# Calculated maximum gap near the Fermi level and change in volume per atom for point defects in crystals that contain gallium

The table below lists maximum gap near the Fermi level and change in volume per atom for 12 point defects in crystals that contain gallium. All values were calculated with PBE+D3(BJ) in the unnamed code.

| crystal | crystal structure | defect | max. gap near the Fermi level (eV) | change in volume (%) |
|---|---|---|---|---|
| Ga2TeSe | R3m | 7.69% As, −0.5% biaxial strain in the (0001) plane | 0.22 | −1.3 |
| Ga3InSe4 | P3m1 | Cd-doped, cell of 32 atoms | 0.42 | −1.2 |
| Al2Ga2Se3S | P3m1 | P-doped, cell of 48 atoms | 0.52 | −1.1 |
| GaInTeSe | R3m | 11.1% Si | 0.32 | −0.5 |
| GaS | R-3m | Cl-doped, +2.4% biaxial strain in the (0001) plane, cell of 64 atoms | 0.80 | −0.2 |
| Ga8Se7S | Cm | Al-doped, cell of 32 atoms | 0.94 | 0.0 |
| Ga4TeSe3 | P3m1 | 3.7% Cl | 0.35 | 0.1 |
| Ga3InSe3S | P3m1 | 3.7% Cd | 0.34 | 0.1 |
| GaInSe2 | Pm | Mg-doped, cell of 32 atoms | 0.31 | 0.2 |
| GaSe | P-6m2 | 2.78% Ge | 0.49 | 0.3 |
| GaIn3Se4 | P3m1 | Br-doped, cell of 32 atoms | 0.28 | 0.3 |
| GaInS2 | R3m | Pb-doped, cell of 28 atoms | 0.48 | 1.6 |

Pb-doped GaInS2 has the largest change in volume per atom in the table, at 1.6 %. Ga2TeSe with 7.69% As has the smallest, at −1.3 %. In this set, the change in volume per atom doesn't follow the maximum gap near the Fermi level in any clear direction.